## The band gap on the k-point mesh and net spin moment per atom of crystals of space group R-3m that contain oxygen

The table lists the band gap on the k-point mesh and net spin moment per atom of 8 crystals of space group R-3m that contain oxygen. The values were calculated with PBE+U in VASP. A gap below 0.1 eV counts as zero. The mean atomic mass is not a calculated result. It follows from the chemical formula.

| crystal | gap on the k-point mesh (eV) | net moment per atom (μB) | mean atomic mass (u) |
|---|---|---|---|
| Cr3NiAg2O8 | 0.0 | 0.571 | 39.9 |
| Na4VNi3O8 | 0.0 | 0.313 | 27.9 |
| CrNi5O8 | 0.0 | 0.714 | 33.8 |
| Mn6InO8 | 0.0 | 1.800 | 38.2 |
| Ti3CrAg3O8 | 0.2 | 0.200 | 43.1 |
| Sr2VTeO6 | 0.3 | 0.000 | 45.0 |
| Li2Mn3NiO8 | 1.3 | 0.000 | 26.1 |
| Ba2MnB2O6 | 3.8 | 0.000 | 40.7 |

The 3 crystals that contain manganese have a mean band gap on the k-point mesh of 1.7 eV. The others have a mean of 0.1 eV. Most crystals with a larger band gap on the k-point mesh show a smaller net spin moment per atom.